Calculated outward shift of the neighbours, defect formation energy and density of states near the Fermi level for point defects in crystals that contain germanium

For 6 point defects in crystals that contain germanium, we calculated the outward shift of the neighbours, defect formation energy and density of states near the Fermi level with PBEsol in GPAW 26.7.0, and the results are gathered in the table below.

\begin{tabular}{lrrrrr}
\hline
crystal & crystal structure & defect & mean outward shift of neighbours (Å) & defect formation energy (eV) & DOS within 0.4 eV of the Fermi level (states/eV per atom) \\
\hline
Ge7C & R3m & C vacancy, −1.6\% biaxial strain in the (111) plane, cell of 31 atoms & -0.2 & 1.723 & 0.3 \\
WMoSi3Ge & P4mm & Mo-on-W antisite, cell of 24 atoms & 0.0 & -0.485 & 0.2 \\
Si3GeSnC3 & P3m1 & Sn-on-Ge antisite, cell of 32 atoms & 0.5 & 0.661 & 0.1 \\
Si2GeSnC2 & I-4m2 & Si vacancy, cell of 29 atoms & 0.3 & 0.436 & 0.2 \\
SnGeSiC & P3m1 & Sn-on-Ge antisite, cell of 36 atoms & 0.1 & 0.952 & 0.1 \\
TiSiGe & F222 & Ti vacancy (next to 4 Ge and 6 Si), cell of 35 atoms & 0.0 & 3.656 & 0.4 \\
\hline
\end{tabular}

There is a general tendency for the density of states near the Fermi level to be lower in crystals whose outward shift of the neighbours is larger. Compare the Si vacancy in Si2GeSnC2 with the Sn-on-Ge antisite in SnGeSiC. Although the outward shift of the neighbours of the Si vacancy in Si2GeSnC2 (0.3 Å) is larger than that of the Sn-on-Ge antisite in SnGeSiC (0.1 Å), the density of states near the Fermi level of the Si vacancy in Si2GeSnC2 (0.2 states/eV per atom) is higher than that of the Sn-on-Ge antisite in SnGeSiC (0.1 states/eV per atom).

We treat the defects as neutral, and we take the pure elements as the reservoir for atoms that are added or removed.